The table lists the density and mean nearest-neighbour distance of 19 crystals that contain tin, which we calculate with PW91 in VASP 6.6.1. We add the mean atomic mass from the formula. It is not a result of the calculations.

| crystal | structure | density (g/cm³) | mean nearest-neighbour distance (Å) | mean atomic mass (u) |
|---|---|---|---|---|
| Mg2SnO4 | spinel | 4.732 | 2.02 | 33 |
| SnC | zinc blende | 6.533 | 2.21 | 65 |
| GeSn4C3 | P3m1 | 6.234 | 2.27 | 73 |
| Si3Sn | Fmm2 | 3.329 | 2.43 | 51 |
| Si2GeSn | Pmm2 | 4.161 | 2.47 | 62 |
| Si2Sn | P-3m1 | 3.888 | 2.48 | 58 |
| Si3GeSn2 | Cm | 4.212 | 2.48 | 66 |
| Si2GeSn | P3m1 | 4.092 | 2.49 | 62 |
| SiGeSn2 | C2/m | 4.887 | 2.56 | 85 |
| FeCu5Sn6 | R-3 | 7.865 | 2.59 | 90 |
| SiGeSn2 | P-4m2 | 4.820 | 2.66 | 85 |
| Si2Sn | P6/mmm | 4.696 | 2.67 | 58 |
| ZrPdSn | half-Heusler | 8.034 | 2.77 | 105 |
| Zn4SnTe4Se | P4mm | 5.606 | 2.83 | 97 |
| AuSn | NiAs type | 10.951 | 2.87 | 158 |
| In7Ag4Sn | P-43m | 7.385 | 2.91 | 113 |
| Au5Sn | R32 | 16.066 | 2.95 | 184 |
| SnPb2S3 | Immm | 6.622 | 2.95 | 105 |
| CsSnI3 | cubic perovskite | 4.206 | 3.41 | 126 |

As a tendency, the table pairs a higher mean atomic mass with a larger mean nearest-neighbour distance. GeSn4C3 and Si2Sn (P6/mmm) go against this tendency. The mean atomic mass of GeSn4C3 is higher (73 u against 58 u), yet its mean nearest-neighbour distance is smaller (2.27 Å against 2.67 Å). A second exception involves SnC and Si2Sn (P-3m1): SnC has the higher mean atomic mass (65 u against 58 u), yet its mean nearest-neighbour distance is smaller than that of Si2Sn (P-3m1) (2.21 Å against 2.48 Å). The mean nearest-neighbour distance ranges from 2.02 Å for Mg2SnO4 to 3.41 Å for CsSnI3.